For 8 films with (001) faces that contain tin, the band gap, electron affinity and ionisation energy given here were calculated with HSE06@PBE, using GPAW. All structures used here were previously relaxed with r2SCAN.

| crystal | crystal structure | film | band gap (eV) | electron affinity (eV) | ionisation energy (eV) |
|---|---|---|---|---|---|
| PtSnSe(001) | P2_13 | 6.4 Å | 1.1 | 4.6 | 5.6 |
| SrSnTe2(001) | – | 13 Å, Sn at the surface | 1.1 | 3.9 | 5.0 |
| SnS2(001) | Fd-3m | 10.5 Å | 1.8 | 4.8 | 6.6 |
| SnO2(001) | Pbcn | 5.3 Å | 2.4 | 6.2 | 8.6 |
| Si3Sn(001) | Cmcm | 4.0 Å, H-capped | 2.7 | 2.7 | 5.4 |
| Ge2SnO6(001) | C2/c | 10.6 Å | 2.9 | 5.7 | 8.6 |
| GeSnO4(001) | I4_1/a | 10.7 Å | 3.0 | 6.1 | 9.2 |
| HfSnO4(001) | P2_1/m | 13.6 Å | 3.9 | 4.0 | 7.9 |

With 6.2 eV, SnO2(001) shows the largest electron affinity of the set, while Si3Sn(001), with 2.7 eV, shows the smallest. For most pairs of crystals in the table, the one with the higher ionisation energy also has the larger electron affinity. The tendency does not hold for Si3Sn(001) and SrSnTe2(001). With an ionisation energy of 5.4 eV, Si3Sn(001) exceeds SrSnTe2(001) (5.0 eV) in this respect, but its electron affinity of 2.7 eV is smaller than that of SrSnTe2(001), which is 3.9 eV.